# Band gap, volume per atom and formation energy of crystals that contain boron, calculated values

Listed in this table are 11 crystals that contain boron, together with their band gap, volume per atom and formation energy. All values were calculated with r2SCAN+D3(BJ) using the unnamed plane-wave code.

| crystal | band gap (eV) | volume per atom (Å³) | formation energy (eV/atom) |
|---|---|---|---|
| AlB2N3 (R32) | 1.76 | 10.6 | −0.9020 |
| ScB5N6 (P3m1) | 0.00 | 10.5 | −0.8365 |
| Al3B5N8 (P3m1) | 0.00 | 10.1 | −0.6306 |
| GaB2N3 (R32) | 1.08 | 10.8 | −0.5819 |
| AlBPN (P-6m2) | 0.98 | 15.6 | −0.5549 |
| GaB5PN5 (P3m1) | 0.00 | 10.0 | −0.4506 |
| AlGa2BN4 (Pmm2) | 2.66 | 12.0 | −0.4153 |
| GaB3AsN3 (Pmm2) | 1.11 | 12.2 | −0.2537 |
| AlB3SbN3 (Pmm2) | 0.00 | 12.8 | −0.0329 |
| AlGa2BAs4 (Pmm2) | 0.60 | 24.0 | 0.2494 |
| B2SbN (Amm2) | 0.00 | 17.0 | 0.5813 |

The values of the band gap and those of the formation energy vary independently of one another, as far as this table shows.